The table lists the density of states near the Fermi level and mean nearest-neighbour distance of 10 crystals that contain titanium. The values were calculated with PBEsol in VASP 6.6.1. The mean atomic mass is not a calculated result. It follows from the chemical formula.

\begin{tabular}{lrrr}
\hline
crystal & DOS within 0.2 eV of the Fermi level (states/eV per atom) & mean nearest-neighbour distance (Å) & mean atomic mass (u) \\
\hline
Ti3C2F (P-4m2) & 0.89 & 2.1670 & 31.1 \\
Ti2CoNiPd2Si2 (Pm) & 0.68 & 2.4270 & 60.3 \\
ZrHfTiN3 (Imm2) & 0.38 & 2.1873 & 59.9 \\
HfTi3N4 (R-3m) & 0.37 & 2.1332 & 47.3 \\
La2TiFeO6 (R-3) & 0.34 & 2.0516 & 47.8 \\
Hf4TiN5 (R-3m) & 0.32 & 2.2122 & 83.2 \\
TiTa4N5 (P-6m2) & 0.31 & 2.1947 & 84.2 \\
TiAl2BiO6 (P4/mmm) & 0.28 & 1.9697 & 40.7 \\
ZrTiCr2N4 (Pmm2) & 0.26 & 2.0673 & 37.4 \\
Ti4TaC5 (R-3m) & 0.22 & 2.1570 & 43.2 \\
\hline
\end{tabular}

Among these crystals, the mean nearest-neighbour distance is largest for Ti2CoNiPd2Si2 and smallest for TiAl2BiO6. The values are 2.4270 Å and 1.9697 Å. The mean nearest-neighbour distance and the mean atomic mass tend to rise together. A larger mean nearest-neighbour distance usually goes with a higher mean atomic mass.

Compare Ti3C2F and La2TiFeO6. The mean nearest-neighbour distance is 2.1670 Å for Ti3C2F and 2.0516 Å for La2TiFeO6. The mean atomic mass is 31.1 u for Ti3C2F and 47.8 u for La2TiFeO6. So Ti3C2F has the larger mean nearest-neighbour distance but the lower mean atomic mass. Ti2CoNiPd2Si2 and TiTa4N5 likewise depart from the pattern. Although Ti2CoNiPd2Si2 has a larger mean nearest-neighbour distance (2.4270 Å versus 2.1947 Å), its mean atomic mass is lower (60.3 u versus 84.2 u). The mean nearest-neighbour distance is almost equal for ZrHfTiN3 (2.1873 Å) and TiTa4N5 (2.1947 Å). The mean atomic mass is not: 59.9 u against 84.2 u.